## The formation energy and band gap of crystals that contain selenium

Using Quantum ESPRESSO at the PBE level, we obtain the formation energy and band gap for 9 crystals that contain selenium. The table below summarizes them. The mean atomic mass does not come from the calculations. It follows directly from the formula.

```
crystal      structure  formation energy (eV/atom)  mean atomic mass (u)  band gap (eV)
ZnCdTeSe         I-4m2                     -0.5220                    96            0.2
CuSe          P6_3/mmc                     -0.1219                    71            0.0
K8SeS3           Pm-3m                     -1.0809                    41            2.3
Rb4MoSe3S          R3m                     -0.8358                    79            0.3
Sn3TeSe2          Immm                     -0.3698                   107            0.0
HgPb4Te4Se         R3m                     -0.3348                   162            0.6
Cu4SeS3           P3m1                     -0.1669                    54            0.0
Mg5Te3Se2          R3m                     -1.0044                    66            1.8
Hg3Pb5Se4S4        R3m                     -0.3031                   130            0.0
```

Crystals with a higher formation energy mostly have a smaller band gap. HgPb4Te4Se and ZnCdTeSe depart from the trend. With a formation energy of -0.3348 eV/atom, HgPb4Te4Se exceeds ZnCdTeSe (-0.5220 eV/atom), yet the band gap of HgPb4Te4Se, 0.6 eV, is larger than that of ZnCdTeSe, 0.2 eV. Band gaps calculated with PBE are usually smaller than measured ones. Such calculations do not establish that all of these crystals can be made, and some of them have so far appeared only on paper.